Each row holds one of 7 crystals that contain ruthenium. The columns give mean nearest-neighbour distance and degree of spin polarisation near the Fermi level. The values come from calculations with LDA in VASP.

| crystal | structure | mean nearest-neighbour distance (Å) | degree of spin polarisation (%) |
|---|---|---|---|
| TaAlCoRu | Pmmm | 2.575 | 14 |
| CoRu3 | Cmmm | 2.509 | 14 |
| FeCoRuSi | F-43m | 2.452 | 47 |
| La2ScRuO6 | Fm-3m | 2.116 | 10 |
| Sr2HfRuO6 | I4/m | 2.091 | 57 |
| Sr2RuSnO6 | I4/m | 2.090 | 93 |
| SrRuO3 | I4/mcm | 2.062 | 11 |

The degree of spin polarisation near the Fermi level ranges from 10 % for La2ScRuO6 to 93 % for Sr2RuSnO6. The degree of spin polarisation near the Fermi level does not follow the mean nearest-neighbour distance in any clear way here. Crystals that contain strontium number 3. Their degree of spin polarisation near the Fermi level averages 54 %. The rest average 21 %.